# Computed effective electron mass and lattice parameter a across crystals of space group R32 that contain oxygen

For 9 crystals of space group R32 that contain oxygen, the effective electron mass and lattice parameter a were calculated with r2SCAN, using VASP, and the results are collected in the table.

```
crystal    electron mass (mₑ)  a (Å)
BaZrAl2O6                1.59  5.343
LaLuAl2O6                1.47  5.303
SrZrAl2O6                1.42  5.262
BaTiAl2O6                1.08  5.284
BaSc2B2O7                0.64  5.271
BaHfAl2O6                0.60  5.332
LaSc2SbO6                0.47  5.726
LuAlO3                   0.44  5.265
AlIn3O6                  0.24  5.334
```

No crystal here exceeds BaZrAl2O6 in effective electron mass, which reaches 1.59 mₑ, and none falls below AlIn3O6, which comes to 0.24 mₑ. In these data the lattice parameter a does not follow the effective electron mass in any evident way. Along BaTiAl2O6 1.08 mₑ, BaZrAl2O6 1.59 mₑ, BaHfAl2O6 0.60 mₑ the effective electron mass does not move in one direction throughout, although only one element changes down the group.